Crystals of space group P4/mmm and their calculated maximum atomic spin moment and density of states near the Fermi level

The following table summarises the maximum atomic spin moment and density of states near the Fermi level obtained so far for 17 crystals of space group P4/mmm. Every value comes from a calculation with RPBE, run in SIESTA. Before these calculations, the crystal structures had been relaxed with PBE.

| crystal | max. spin moment of an atom (μB) | DOS within 0.2 eV of the Fermi level (states/eV per atom) |
|---|---|---|
| CoNiPd2 | 2.027 | 1.583 |
| NiPt | 0.789 | 1.461 |
| Cr6CoRuN2 | 1.143 | 1.284 |
| NiAu2Pd | 0.485 | 1.173 |
| FeNi | 2.607 | 1.153 |
| ZrCrRu2 | 2.498 | 1.045 |
| VMoN2 | 1.031 | 0.822 |
| MnFe7N2 | 3.616 | 0.797 |
| Fe7NiN2 | 2.916 | 0.795 |
| MnFeNi6 | 3.456 | 0.674 |
| Fe2CoPd | 2.908 | 0.625 |
| LaFeSO2 | 3.010 | 0.525 |
| BaSrRu2O6 | 1.209 | 0.486 |
| LaYFe2O6 | 2.643 | 0.473 |
| LaCrSO2 | 2.698 | 0.339 |
| Al2CoPt | 0.777 | 0.320 |
| Al4CoRhIr2 | 0.604 | 0.225 |

Among these crystals, MnFe7N2 has the largest maximum atomic spin moment, at 3.616 μB, while NiAu2Pd has the smallest, at 0.485 μB. As far as this table shows, the density of states near the Fermi level and the maximum atomic spin moment vary independently of each other.